Work function, surface energy and mean nearest-neighbour distance of films with (001) faces that contain arsenic

Calculated values (PBEsol, GPAW) of the work function, surface energy and mean nearest-neighbour distance for 13 films with (001) faces that contain arsenic follow.

| crystal | crystal structure | film | work function (eV) | surface energy (J/m²) | mean nearest-neighbour distance (Å) |
|---|---|---|---|---|---|
| TaAs2(001) | C2/m | 20.2 Å | 5.0 | 2.069 | 2.58 |
| V3Si4As2(001) | C222 | 19.3 Å | 4.4 | 2.017 | 2.45 |
| ZrAs2(001) | Pnma | 4.5 Å | 4.9 | 1.237 | 2.62 |
| CoAs2(001) | P2_1/c | 10.6 Å | 4.8 | 1.213 | 2.27 |
| RhAs2(001) | P2_1/c | 11.2 Å | 4.8 | 1.196 | 2.39 |
| Al2GaAs3(001) | Immm | 16.8 Å | 4.7 | 0.885 | 2.58 |
| YAs(001) | rock salt | 5.7 Å | 3.8 | 0.775 | 2.84 |
| BaPtAs(001) | P2_13 | 6.7 Å | 3.4 | 0.759 | 2.66 |
| Mn2AgPdAs2(001) | P-4m2 | 19.5 Å | 4.1 | 0.742 | 2.61 |
| BaNi2As2(001) | C2/m | 7.8 Å | 4.1 | 0.731 | 2.48 |
| Y2Al3As2(001) | C2/m | 14.0 Å | 3.7 | 0.680 | 2.73 |
| Ti4ZnAs4Se(001) | I4/mmm | 10.1 Å | 4.3 | 0.602 | 2.46 |
| LiCoAs(001) | P4/nmm | 6.1 Å | 3.0 | 0.434 | 2.44 |

On the whole, sorting by surface energy also sorts by work function, with some departures. BaPtAs(001) and Ti4ZnAs4Se(001) do not fit. The surface energy is higher for BaPtAs(001) (0.759 J/m² against 0.602 J/m²), while the work function of BaPtAs(001) is smaller (3.4 eV against 4.3 eV). V3Si4As2(001) has a higher surface energy than RhAs2(001) (2.017 J/m² against 1.196 J/m²), yet a smaller work function (4.4 eV against 4.8 eV). This pair is a further exception. The largest work function in the table belongs to TaAs2(001) (5.0 eV), the smallest to LiCoAs(001) (3.0 eV).